The table lists the elastic constant C12 and formation energy of 7 crystals of space group P-6m2 that contain sulfur, as calculated with PET-MAD-S 1.6+D3(BJ) in UPET.

| crystal | C12 (GPa) | formation energy (eV/atom) |
|---|---|---|
| GaInSeS | 28 | -0.70 |
| Ga4Se3S | 29 | -0.72 |
| Ga2SeS | 31 | -0.76 |
| Al4Se3S | 29 | -0.86 |
| WMoSe2S2 | 61 | -0.87 |
| Al2SeS | 33 | -0.93 |
| Y4As2S3 | 61 | -1.95 |

- At the top of the range in formation energy stands GaInSeS with -0.70 eV/atom. At the bottom stands Y4As2S3 with -1.95 eV/atom.
- Crystals with a higher formation energy mostly have a lower elastic constant C12.
- Not all crystals follow this pattern. For Ga2SeS, the formation energy is -0.76 eV/atom and thus higher than the -0.86 eV/atom of Al4Se3S, while the elastic constant C12 of Ga2SeS (31 GPa) is higher than that of Al4Se3S (29 GPa).
- A mean formation energy of -0.73 eV/atom is found for the 3 crystals that contain gallium. For the others, the mean is -1.15 eV/atom.